For 6 crystals of space group P-4m2, the density, degree of spin polarisation near the Fermi level and lattice parameter a were computed with r2SCAN. The program used was the unnamed code. The table summarises the results.

```
crystal    density (g/cm³)  degree of spin polarisation (%)  a (Å)
ZnCuO2               5.790                             92.7  3.127
V2AgSb3              7.996                             14.4  3.834
TiNbO4               5.506                             97.1  3.461
TiTaO4               7.902                             77.5  3.464
Fe3Cu3Sb2            8.648                             32.1  3.871
MnTlCuN2             7.080                             46.6  3.666
```

When we compare lattice parameter a and degree of spin polarisation near the Fermi level, we find that they tend to move in opposite directions: a larger lattice parameter a mostly goes with a lower degree of spin polarisation near the Fermi level. Not every crystal fits this picture. For TiNbO4 the lattice parameter a is 3.461 Å, which is larger than the 3.127 Å of ZnCuO2, but for ZnCuO2 the degree of spin polarisation near the Fermi level is 92.7 %, and that of TiNbO4, 97.1 %, is higher. The degree of spin polarisation near the Fermi level ranges from 14.4 % for V2AgSb3 to 97.1 % for TiNbO4. Of the crystals in the table, 3 contain oxygen. Their mean degree of spin polarisation near the Fermi level is 89.1 %, whereas the remaining crystals have a mean of 31.0 %.